The table below lists maximum shift of a host atom and maximum gap near the Fermi level for 7 gallium interstitials in crystals that contain nitrogen, all calculated with PBEsol in VASP 6.6.1.

<table>
<tr><th>crystal</th><th>crystal structure</th><th>defect</th><th>max. shift of a host atom (Å)</th><th>max. gap near the Fermi level (eV)</th></tr>
<tr><td>AlGaInN3</td><td>P3m1</td><td>Ga interstitial, cell of 37 atoms</td><td>0.734</td><td>0.28</td></tr>
<tr><td>GaN</td><td>wurtzite</td><td>Ga interstitial, +1% biaxial strain in the (0001) plane, cell of 37 atoms</td><td>0.816</td><td>0.64</td></tr>
<tr><td>GaAl3N4</td><td>P3m1</td><td>Ga interstitial, cell of 33 atoms</td><td>0.822</td><td>1.22</td></tr>
<tr><td>GaAlN2</td><td>P3m1</td><td>Ga interstitial, cell of 37 atoms</td><td>0.866</td><td>1.25</td></tr>
<tr><td>GaInN2</td><td>P-4m2</td><td>Ga interstitial, cell of 33 atoms</td><td>1.079</td><td>0.39</td></tr>
<tr><td>GaIn5N6</td><td>P3m1</td><td>Ga interstitial, cell of 37 atoms</td><td>1.312</td><td>0.39</td></tr>
<tr><td>Sr6GaN5</td><td>P6_3/mcm</td><td>Ga interstitial, cell of 25 atoms</td><td>2.423</td><td>0.48</td></tr>
</table>

The Ga interstitial in Sr6GaN5 has the largest maximum shift of a host atom here (2.423 Å), and the Ga interstitial in AlGaInN3 the smallest (0.734 Å). For these crystals, knowing the maximum gap near the Fermi level tells you little about the maximum shift of a host atom. Splitting the table, the 3 crystals that contain aluminium average 0.807 Å in maximum shift of a host atom, and the others 1.407 Å.